For 9 films with (100) faces, I computed the ionisation energy and mean nearest-neighbour distance with GPAW at the PBEsol level, and the results are collected in the following table.

```
crystal,crystal structure,film,ionisation energy (eV),mean nearest-neighbour distance (Å)
NaAlSi(100),–,"8 Å, Al at the surface",3.319,2.69
Cd2TeSe(100),P4/nmm,8.3 Å,4.723,2.62
Ga3SbAs2(100),Imm2,4.1 Å,5.110,2.45
Al2GaAs3(100),I-4m2,6.0 Å,5.266,2.45
GaInS2(100),Pmn2_1,3.8 Å,5.687,2.41
AlGaS3(100),C2/m,7.6 Å,6.211,2.28
Cd3Br4F2(100),I4/mmm,15.8 Å,7.054,2.41
SiO2(100),P4_12_12,7.6 Å,8.015,1.63
TaPO5(100),P4/nmm,6.5 Å,8.018,1.64
```

Where one crystal has a larger mean nearest-neighbour distance than another, its ionisation energy is in most cases lower. The tendency does not hold for Cd3Br4F2(100) and AlGaS3(100). The mean nearest-neighbour distance is 2.41 Å for Cd3Br4F2(100) and 2.28 Å for AlGaS3(100), so it is larger for Cd3Br4F2(100), whereas the ionisation energy of Cd3Br4F2(100) (7.054 eV) is higher than that of AlGaS3(100) (6.211 eV). TaPO5(100) has the highest ionisation energy in the table, at 8.018 eV, while NaAlSi(100) has the lowest, at 3.319 eV.